We calculate the volume per atom and formation energy of 9 crystals that contain tellurium with PET-OMAD-S+D3(BJ), using UPET 0.3.1, and collect the results below. The mean atomic mass does not come from the calculations. It follows directly from the formula.

```
crystal,structure,mean atomic mass (u),volume per atom (Å³),formation energy (eV/atom)
Zn6TeSe3S2,C2,68.4,21.391,-0.63
Mg2Cd2Te3Se,Fmm2,91.9,30.805,-0.58
Zn4TeSe2S,Pmm2,72.4,22.130,-0.57
Cd5TeS4,R3m,81.8,25.618,-0.56
Al3GaTeSe3,Cm,64.4,24.512,-0.49
Bi4Sb4Te6Se3S3,Pm,121.1,27.419,-0.29
Bi3SbTe6,Cm,151.4,31.081,-0.19
GaAg2BTeSe3,P1,82.6,21.501,-0.12
Hg4Te2SeS,Aem2,146.1,29.468,-0.10
```

Bi3SbTe6 has the largest volume per atom in the table, at 31.081 Å³, and Zn6TeSe3S2 the smallest, at 21.391 Å³. A higher mean atomic mass usually goes with a larger volume per atom in this set. One exception is GaAg2BTeSe3 compared with Al3GaTeSe3. Its mean atomic mass is higher (82.6 u against 64.4 u), while its volume per atom is smaller (21.501 Å³ against 24.512 Å³).